## Computed minimum optical phonon frequency and Fermi velocity of crystals of two elements

Here I collect 8 crystals of two elements and give their minimum optical phonon frequency and Fermi velocity, each calculated with PBE using Quantum ESPRESSO.

```
crystal	min. optical phonon at Γ (cm⁻¹)	mean Fermi velocity (×10⁵ m/s)
Zn3Mo (Cu3Au type)	160.34	4.72
TaGe (NiAs type)	95.96	5.11
TiGa (P4/mmm)	190.90	4.18
LiAl (Fd-3m)	268.49	5.53
NiW3 (Cu3Au type)	146.20	5.12
ZrHf3 (P-6m2)	53.16	3.37
VAl2 (P6/mmm)	27.90	2.36
CoSi2 (fluorite)	325.06	7.36
```

The Fermi velocity ranges from 2.36 ×10⁵ m/s for VAl2 to 7.36 ×10⁵ m/s for CoSi2. On the whole, the Fermi velocity is higher where the minimum optical phonon frequency is higher, though not in every case. TiGa and TaGe go against this: with 190.90 cm⁻¹ against 95.96 cm⁻¹, TiGa has the higher minimum optical phonon frequency, while its Fermi velocity (4.18 ×10⁵ m/s) is lower than that of TaGe (5.11 ×10⁵ m/s).